## Volume per atom and effective electron mass for a set of crystals of three elements

We calculated the volume per atom and effective electron mass for 10 crystals of three elements using r2SCAN in VASP 6.6.1, and the results are gathered in the table. The mean atomic mass is not a calculated result. It follows directly from the chemical formula.

| crystal | mean atomic mass (u) | volume per atom (Å³) | electron mass (mₑ) |
|---|---|---|---|
| MgVO2 (C2/m) | 27 | 9.6 | 1.20 |
| Sr2SiO4 (I4/mmm) | 38 | 12.0 | 0.54 |
| TiSiC2 (P-4m2) | 25 | 11.8 | 0.52 |
| Si2GeO6 (C2/c) | 25 | 10.9 | 0.52 |
| Si3GeO8 (P2) | 24 | 8.0 | 0.44 |
| Mg2SnO4 (Imma) | 33 | 11.5 | 0.33 |
| RbLiSe (P4/nmm) | 57 | 26.5 | 0.29 |
| CsPbI3 (cubic perovskite) | 144 | 51.2 | 0.18 |
| Zn5Cd3O8 (Pm) | 50 | 13.5 | 0.10 |
| AlIn5As6 (Cm) | 88 | 27.5 | 0.03 |

By and large, the effective electron mass and the volume per atom move in opposite directions here: where the effective electron mass is larger, the volume per atom is usually smaller. A case that breaks the pattern is Sr2SiO4. Its effective electron mass of 0.54 mₑ is larger than the 0.44 mₑ of Si3GeO8, and yet its volume per atom, at 12.0 Å³, is larger than the 8.0 Å³ of Si3GeO8. The effective electron mass spans a range from 0.03 mₑ for AlIn5As6 up to 1.20 mₑ for MgVO2, which mark the smallest and largest values in the set.